## Computed band gap, electron affinity and ionisation energy for single layers that contain oxygen

Runs in GPAW 26.7.0 with PBEsol gave the band gap, electron affinity and ionisation energy of the 11 single layers that contain oxygen listed in the table.

```
crystal    band gap (eV)  electron affinity (eV)  ionisation energy (eV)
YBrO                 4.7                   2.535                   7.206
P2O3                 3.9                   2.456                   6.355
Hf2SnO6              3.5                   4.606                   8.062
CdMoSeO6             3.3                   5.072                   8.417
ZrMo2O8              3.3                   5.544                   8.824
CdMoTeO6             3.2                   4.760                   7.986
CdMoSO6              3.2                   5.530                   8.746
HfSnO4               2.8                   5.295                   8.107
WMoS2O2              1.3                   4.280                   5.551
Sn3Se3S2O            1.1                   4.993                   6.125
WTeO                 0.5                   3.324                   3.851
```

Of the crystals in the table, ZrMo2O8 had the largest electron affinity (5.544 eV) and P2O3 the smallest electron affinity (2.456 eV). A larger electron affinity tended to go with a higher ionisation energy in this table. Against this tendency, the ionisation energy of WMoS2O2 (5.551 eV) was lower than that of YBrO (7.206 eV), even though WMoS2O2 had the larger electron affinity (4.280 eV against 2.535 eV). The electron affinity of CdMoSeO6 (5.072 eV) was close to that of Sn3Se3S2O (4.993 eV). Their ionisation energy still differed clearly, at 8.417 eV against 6.125 eV.